## Calculated work function, surface energy and density of states near the Fermi level for films with (0001) faces

The following 12 films with (0001) faces were calculated with r2SCAN in VASP, and the table reports their work function, surface energy and density of states near the Fermi level.

```
crystal,crystal structure,film,work function (eV),surface energy (J/m²),DOS within 0.2 eV of the Fermi level (states/eV per atom)
Ti(0001),hcp,16.2 Å,4.55,2.195,1.28
PaPt3(0001),P6_3/mmc,7.5 Å,4.19,1.445,0.92
Ru(0001),hcp,6.4 Å,4.98,2.714,0.87
InNi3(0001),P6_3/mmc,8.3 Å,4.70,1.592,0.79
Li(0001),R-3m,14.9 Å,3.30,0.549,0.49
BaMo3Te3(0001),P6_3/m,11.4 Å,3.27,0.758,0.49
Nb3S4(0001),P6_3/m,6.7 Å,4.46,1.113,0.48
In(0001),hcp,15.8 Å,3.92,0.362,0.47
ZrFe6Ge4(0001),R-3m,13.1 Å,5.16,1.529,0.46
Ga(0001),R-3m,12.3 Å,4.60,0.910,0.43
TiNi3(0001),P6_3/mmc,18.5 Å,5.06,2.341,0.43
Ag3Au2(0001),R-3m,11.8 Å,4.55,1.049,0.27
```

The largest work function in the table belongs to ZrFe6Ge4(0001) (5.16 eV), and the smallest to BaMo3Te3(0001) (3.27 eV). In general, the surface energy rises with the work function, though not in every case. Ga(0001) and PaPt3(0001) run counter to this tendency. Ga(0001) has the larger work function of the two, 4.60 eV against 4.19 eV, but a lower surface energy, 0.910 J/m² against 1.445 J/m². Although their work functions are almost equal, at 4.55 eV and 4.60 eV, Ti(0001) and Ga(0001) differ markedly in surface energy: 2.195 J/m² against 0.910 J/m².